For 17 crystals that contain tellurium, the table reports density of states near the Fermi level and volume per atom as obtained from calculations with LDA. These calculations were carried out in GPAW 26.7.0. The mean atomic mass is not a calculated result. It follows directly from the chemical formula.

```
crystal    structure  DOS within 0.2 eV of the Fermi level (states/eV per atom)  mean atomic mass (u)  volume per atom (Å³)
VCoTe4          Cmmm                                                       0.98                 103.4                 22.62
Ni2TeSe         P4mm                                                       0.84                  81.0                 17.34
Re2TeSeS2       P3m1                                                       0.82                 107.2                 18.83
NbWTeSe3        P3m1                                                       0.69                 106.9                 21.13
HgTe       rock salt                                                       0.54                 164.1                 26.21
NiTe       NiAs type                                                       0.52                  93.1                 17.08
ZrWTeSe3        P3m1                                                       0.52                 106.6                 22.05
Cu3SbTe4       P-43m                                                       0.51                 102.8                 23.01
ZrTe2      CdI2 type                                                       0.34                 115.5                 27.34
Ga2TeS        P4/mmm                                                       0.34                  74.8                 20.62
HfTe2      CdI2 type                                                       0.31                 144.6                 27.43
InAuTe2         P3m1                                                       0.25                 141.7                 31.70
Zn3TeC          Pmmm                                                       0.21                  67.2                 16.36
ZnPb2Te3       P-3m1                                                       0.11                 143.8                 28.42
Hg2TeS           R3m                                                       0.07                 140.2                 28.81
CdSnTeSe        P3m1                                                       0.07                 109.4                 31.39
GaTe        P6_3/mmc                                                       0.03                  98.7                 28.75
```

Where the volume per atom is larger, the mean atomic mass is usually higher as well. A counterexample is found in CdSnTeSe and HgTe. With 31.39 Å³ against 26.21 Å³, CdSnTeSe has the larger volume per atom. With 109.4 u against 164.1 u, its mean atomic mass is still lower than that of HgTe. A further exception is GaTe, which has a larger volume per atom than Re2TeSeS2 (28.75 Å³ against 18.83 Å³). Its mean atomic mass, however, is lower, at 98.7 u against 107.2 u.